Calculations with ABINIT 10.8.3 at the LDA level have now been completed for 7 crystals of space group C2 that contain oxygen, and the table gives their minimum direct gaps. These results rest on structures relaxed earlier with PBEsol. The mean atomic mass is not a calculated result but follows from the formula.

\begin{tabular}{lrr}
\hline
crystal & mean atomic mass (u) & minimum direct gap (eV) \\
\hline
Li2TaNbO6 & 38.4 & 3.80 \\
WSi3O8 & 33.0 & 1.28 \\
Si2SnO6 & 30.1 & 3.43 \\
Si2GeO6 & 25.0 & 4.82 \\
TiSi2O6 & 22.2 & 4.36 \\
Si3CO8 & 18.7 & 5.78 \\
Si2CO6 & 18.2 & 6.35 \\
\hline
\end{tabular}

- With some exceptions, the crystals whose minimum direct gap is larger show a lower mean atomic mass.
- For Li2TaNbO6 and WSi3O8, things go the other way: Li2TaNbO6 leads in minimum direct gap with 3.80 eV against 1.28 eV, but its mean atomic mass is higher, at 38.4 u compared with 33.0 u.
- The largest minimum direct gap in the table belongs to Si2CO6, at 6.35 eV, and the smallest to WSi3O8, at 1.28 eV.